**Computed volume per atom and density of crystals of three elements**

I calculated the volume per atom and density of 9 crystals of three elements with r2SCAN+D3(BJ) in the unnamed plane-wave code, and the results are in the table below. Unlike the other columns, the mean atomic mass was not calculated but taken from the formula.

```json
[
  {"crystal": "K3Au3Bi2", "structure": "P-6m2", "volume per atom (Å³)": 28.90, "mean atomic mass (u)": 140.8, "density (g/cm³)": 8.09},
  {"crystal": "Hf2TeSe3", "structure": "Cm", "volume per atom (Å³)": 26.85, "mean atomic mass (u)": 120.2, "density (g/cm³)": 7.44},
  {"crystal": "TiReS4", "structure": "P-6m2", "volume per atom (Å³)": 18.33, "mean atomic mass (u)": 60.4, "density (g/cm³)": 5.47},
  {"crystal": "Cs2SiF6", "structure": "Fm-3m", "volume per atom (Å³)": 19.08, "mean atomic mass (u)": 45.3, "density (g/cm³)": 3.94},
  {"crystal": "Zr3TiO8", "structure": "Pm-3m", "volume per atom (Å³)": 10.47, "mean atomic mass (u)": 37.5, "density (g/cm³)": 5.94},
  {"crystal": "Ti6NO2", "structure": "P-31m", "volume per atom (Å³)": 11.93, "mean atomic mass (u)": 37.0, "density (g/cm³)": 5.16},
  {"crystal": "Ga3AlN4", "structure": "Pm", "volume per atom (Å³)": 11.03, "mean atomic mass (u)": 36.5, "density (g/cm³)": 5.50},
  {"crystal": "ZrSi4C5", "structure": "R3m", "volume per atom (Å³)": 11.37, "mean atomic mass (u)": 26.4, "density (g/cm³)": 3.85},
  {"crystal": "H12C11S", "structure": "P-1", "volume per atom (Å³)": 9.10, "mean atomic mass (u)": 7.3, "density (g/cm³)": 1.34}
]
```

- The lowest density belongs to H12C11S, at 1.34 g/cm³. The highest belongs to K3Au3Bi2, at 8.09 g/cm³.
- On the whole, the density tends to be higher where the mean atomic mass is higher.
- This does not hold for Cs2SiF6 and Ga3AlN4. Although Cs2SiF6 has a higher mean atomic mass, 45.3 u against 36.5 u, its density of 3.94 g/cm³ is lower than the 5.50 g/cm³ of Ga3AlN4.
- It might seem that Cs2SiF6, with the heavier atoms, should be denser than Ga3AlN4. It is less dense, though, because its atoms take up more room, at 19.08 Å³ per atom compared with 11.03 Å³.